For 12 crystals that contain oxygen, we calculated the volume per atom, minimum optical phonon frequency, density and maximum zone-centre phonon frequency without LO shift with SevenNet-0, using SevenNet 0.13.0, and collect the results here.

| crystal | volume per atom (Å³) | min. optical phonon at Γ (cm⁻¹) | density (g/cm³) | max. phonon at Γ, no LO shift (cm⁻¹) |
|---|---|---|---|---|
| Si3CO8 (C2) | 12.391 | 50.0 | 2.50 | 1145.68 |
| CaBe3O4 (Amm2) | 9.817 | −119.0 | 2.77 | 975.87 |
| TiO2 (I4_1/amd) | 11.740 | 80.7 | 3.77 | 545.81 |
| CaFeCO2 (P4/mmm) | 11.012 | 85.7 | 4.22 | 990.01 |
| KSrTi2O6 (P4/mmm) | 12.344 | −142.2 | 4.28 | 700.01 |
| Mg3CdO4 (Pm-3m) | 10.998 | 122.8 | 4.71 | 523.22 |
| Fe2Sb2O7 (C2/m) | 14.590 | 71.3 | 4.83 | 814.23 |
| AlInCu2O4 (P2/m) | 12.234 | 21.9 | 5.65 | 670.36 |
| LaYCr2O6 (P4/mmm) | 11.754 | −155.4 | 6.04 | 696.14 |
| Sr2HfTiO6 (I4/m) | 13.075 | −52.1 | 6.32 | 792.99 |
| Ba2TiPbO6 (Amm2) | 15.296 | 69.3 | 6.79 | 643.82 |
| Ba4HfSn3O12 (Im-3m) | 14.719 | 79.6 | 7.20 | 713.68 |

No clear link between minimum optical phonon frequency and maximum zone-centre phonon frequency without LO shift appears in these data. Of all entries, Mg3CdO4 has the highest minimum optical phonon frequency, at 122.8 cm⁻¹, and LaYCr2O6 the lowest, at −155.4 cm⁻¹.

Where the table lists a negative phonon frequency, read it as imaginary. The structure is then not stable in this form. Calculations of this kind do not show whether all of these crystals can be made, and some exist only on paper.